We look at the density, mean nearest-neighbour distance and band gap of 9 crystals of space group Pnma. The numbers are calculated, not measured. The method is r2SCAN, and the program is the unnamed code.

```
crystal  density (g/cm³)  mean nearest-neighbour distance (Å)  band gap (eV)
LaLuS3               5.6                                2.686           2.63
CaGaPt               8.5                                2.722           0.00
LaLuSe3              6.7                                2.809           2.21
TiPtSi              10.2                                2.469           0.00
CoB                  7.7                                1.950           0.00
ZrRuP                8.1                                2.515           0.00
HfO2                11.8                                2.138           3.98
BaZrTe3              5.9                                3.015           0.15
CsBaBr3              4.1                                3.300           5.02
```

A higher density usually means a smaller mean nearest-neighbour distance in this table. The link is a tendency, not an exact one. CaGaPt and CoB do not fit the tendency. CaGaPt has a higher density (8.5 g/cm³, against 7.7 g/cm³ for CoB). Its mean nearest-neighbour distance is larger all the same (2.722 Å, against 1.950 Å).